Distance to the site's neighbours and change in volume per atom of point defects in crystals that contain silicon: calculated values

Listed below are 7 point defects in crystals that contain silicon with their distance to the site's neighbours and change in volume per atom, calculated in tblite 0.8.0 at the GFN1-xTB level.

```
crystal   crystal structure                      defect  mean distance to neighbours (Å)  change in volume (%)
Si6GeC5                  Cm  As-doped, cell of 36 atoms                           2.0150                  3.76
Si7Sn                    R3                      25% Al                           2.5857                  0.85
Si3Ge11                 R3m  Al-doped, cell of 42 atoms                           2.5116                  0.52
Si5SnC6                P3m1  In-doped, cell of 48 atoms                           2.1695                  0.39
Si3Ge5                   Cm                     8.33% P                           2.5107                 -0.17
Si2Sn                 P-3m1  As-doped, cell of 24 atoms                           2.6214                 -0.62
Si5GeSn4                 Cm                      25% Sb                           2.6480                 -0.88
```

As a tendency, the crystals with the larger distances to the site's neighbours have the smaller changes in volume per atom. The tendency does not hold for Si7Sn with 25% Al compared with In-doped Si5SnC6. Although the distance to the site's neighbours of Si7Sn with 25% Al is larger, at 2.5857 Å against 2.1695 Å, its change in volume per atom of 0.85 % is larger than the 0.39 % of In-doped Si5SnC6. For the 4 crystals that contain tin, the mean change in volume per atom is -0.07 %. The remaining entries average 1.37 %. The change in volume per atom ranges from -0.88 % for Si5GeSn4 with 25% Sb to 3.76 % for As-doped Si6GeC5.